The following values of electron affinity, ionisation energy and minimum direct gap were calculated for 7 films that contain silicon with PBEsol, using Quantum ESPRESSO 7.5. The crystal structures had been relaxed beforehand with PBE.

```
crystal         crystal structure              film  electron affinity (eV)  ionisation energy (eV)  minimum direct gap (eV)
ZrSiC2(11-20)                 R3m             9.9 Å                     2.9                     3.7                    0.875
SiC(110)              zinc blende  15.5 Å, H-capped                     3.5                     5.0                    1.593
Si3N4(0001)                P6_3/m             7.3 Å                     4.0                     5.8                    1.861
SiO2(100)                  Pna2_1            10.3 Å                     4.8                     7.0                    2.233
LaNbSi2O8(100)              I-4m2            10.4 Å                     4.6                     6.9                    2.444
HfSiO4(001)                P2_1/c             7.5 Å                     2.6                     5.8                    3.208
SiGeO4(010)              P2_12_12             4.7 Å                     4.0                     7.7                    3.683
```

As a rule, though with exceptions, the crystals with a larger minimum direct gap also have a higher ionisation energy. The tendency does not hold for HfSiO4(001) and SiO2(100). Although HfSiO4(001) has the larger minimum direct gap, 3.208 eV compared with 2.233 eV, its ionisation energy of 5.8 eV is lower than the 7.0 eV of SiO2(100). SiGeO4(010) shows the largest minimum direct gap, 3.683 eV, while ZrSiC2(11-20) shows the smallest minimum direct gap, 0.875 eV.